**Table of change in volume per atom, substitution energy and maximum gap near the Fermi level for point defects in crystals that contain sulfur**

VASP was used to calculate the change in volume per atom, substitution energy and maximum gap near the Fermi level of 7 point defects in crystals that contain sulfur with r2SCAN+D3(BJ), and the results were entered in the table.

| crystal | crystal structure | defect | change in volume (%) | substitution energy (eV) | max. gap near the Fermi level (eV) |
|---|---|---|---|---|---|
| Sn2SeS3 | P3m1 | As-doped, cell of 36 atoms | 0.1 | 2.16 | 0.290 |
| GeS2 | P4_2/nmc | Se-doped, cell of 24 atoms | 1.0 | 0.31 | 1.220 |
| PtSnSe2S2 | Pm | P-doped, cell of 24 atoms | -3.6 | 1.67 | 0.475 |
| WMo3Se4S4 | R3m | Sb-doped, cell of 24 atoms | 0.2 | 2.10 | 0.525 |
| W2SeS3 | Pmm2 | Re-doped, cell of 24 atoms | 0.0 | 1.85 | 0.606 |
| WSeS | P-3m1 | As-doped, cell of 24 atoms | -0.7 | 1.54 | 0.776 |
| Hf2Se3S | P-3m1 | As-doped, cell of 36 atoms | -0.8 | 2.91 | 0.648 |

Sorting the crystals by change in volume per atom left their values of substitution energy without any clear pattern. No crystal in the table exceeded Se-doped GeS2 in change in volume per atom, which came to 1.0 %, and none fell below P-doped PtSnSe2S2, at -3.6 %.

All defects were neutral. Their energies referred to atoms exchanged with the pure elements.